Calculated density of states near the Fermi level and maximum atomic spin moment of crystals that contain titanium

The density of states near the Fermi level and maximum atomic spin moment of 9 crystals that contain titanium were obtained from r2SCAN+rVV10 calculations run in VASP 6.6.1, and the results are tabulated here.

```
crystal,DOS within 0.2 eV of the Fermi level (states/eV per atom),max. spin moment of an atom (μB)
TiNbVN3 (Imm2),0.4,1.795
TiCo (CsCl type),0.6,1.363
TiCo2Ge (Heusler),0.2,1.172
TiV2S6 (P-31m),0.4,1.136
TiTaO4 (R-3m),0.7,0.897
TiAu (CsCl type),0.8,0.878
TiCu7 (Fm-3m),0.7,0.710
TiCu (CsCl type),0.5,0.658
Ti5TaC4 (P3m1),0.3,0.413
```

The largest maximum atomic spin moment in the table, 1.795 μB, was found for TiNbVN3. The smallest, 0.413 μB, was found for Ti5TaC4. In this set of crystals, the density of states near the Fermi level gave no clear indication of the maximum atomic spin moment.